Below are the distance to the site's neighbours and change in volume per atom of 12 strontium-doped crystals. They were calculated, not measured. The method was PET-OMat-S, and the program was UPET 0.3.1.

| crystal | crystal structure | defect | mean distance to neighbours (Å) | change in volume (%) |
|---|---|---|---|---|
| BaPt2S3 | P4_12_12 | Sr-doped, cell of 24 atoms | 3.406 | -1.0 |
| LuF3 | P-3m1 | Sr-doped, cell of 36 atoms | 2.439 | 3.6 |
| LaYO3 | P-3m1 | Sr-doped, cell of 30 atoms | 2.687 | 1.6 |
| NaH | I4/mmm | Sr-doped, +1% biaxial strain in the (001) plane, cell of 32 atoms | 2.461 | 2.9 |
| ThPt2 | cubic Laves | Sr-doped, cell of 24 atoms | 3.298 | 0.1 |
| NaI | I4/mmm | Sr-doped, −1.2% biaxial strain in the (001) plane, cell of 32 atoms | 3.254 | 2.5 |
| CaSi2 | R-3m | Sr-doped, cell of 36 atoms | 3.160 | 1.0 |
| La3NbO7 | Pnma | Sr-doped, cell of 44 atoms | 2.593 | 0.3 |
| BaRh2As2 | I4/mmm | Sr-doped, cell of 25 atoms | 3.711 | -1.2 |
| Ba2ZrTiO6 | Fm-3m | Sr-doped, cell of 40 atoms | 2.884 | -0.7 |
| La5Sb3 | P6_3/mcm | Sr-doped, cell of 32 atoms | 3.436 | 0.6 |
| CaO2 | C2/c | Sr-doped, cell of 54 atoms | 2.531 | 1.1 |

The largest distance to the site's neighbours in the table belongs to Sr-doped BaRh2As2, with 3.711 Å. The smallest belongs to Sr-doped LuF3, with 2.439 Å. The table shows a tendency. A larger distance to the site's neighbours usually comes with a smaller change in volume per atom. Sr-doped NaI does not fit this pattern when set beside Sr-doped La3NbO7. Its distance to the site's neighbours is larger, 3.254 Å against 2.593 Å. Its change in volume per atom is larger, 2.5 % against 0.3 %. Sr-doped La5Sb3 and Sr-doped Ba2ZrTiO6 likewise contradict the tendency. Of the two, Sr-doped La5Sb3 has the larger distance to the site's neighbours (3.436 Å versus 2.884 Å). The change in volume per atom of Sr-doped La5Sb3 (0.6 %) is still larger than that of Sr-doped Ba2ZrTiO6 (-0.7 %). Sr-doped ThPt2 and Sr-doped NaI have nearly the same distance to the site's neighbours, 3.298 Å and 3.254 Å. Their changes in volume per atom differ clearly, 0.1 % against 2.5 %.